Table of band gaps for crystals of space group R3m

Band gaps were calculated for 6 crystals of space group R3m with DD-PBE0 in VASP and are collected below. Structures relaxed beforehand with r2SCAN. Note on mean atomic mass: derived from the formula only.

| crystal | band gap (eV) | mean atomic mass (u) |
|---|---|---|
| Zn2BeS3 | 4.2 | 39.3 |
| MgZn2S3 | 3.8 | 41.9 |
| AlInAsP | 1.8 | 61.9 |
| Zn2HgS3 | 1.6 | 71.3 |
| Ba2AuN | 1.3 | 121.4 |
| Ca2AuN | 1.1 | 72.8 |

Of all entries, Zn2BeS3 has the largest band gap and Ca2AuN the smallest (4.2 eV and 1.1 eV). Where the mean atomic mass is higher, the band gap is mostly smaller. Ba2AuN and Ca2AuN go against the trend. Mean atomic mass: 121.4 u and 72.8 u. Band gap: 1.3 eV and 1.1 eV, so the band gap of Ba2AuN is larger.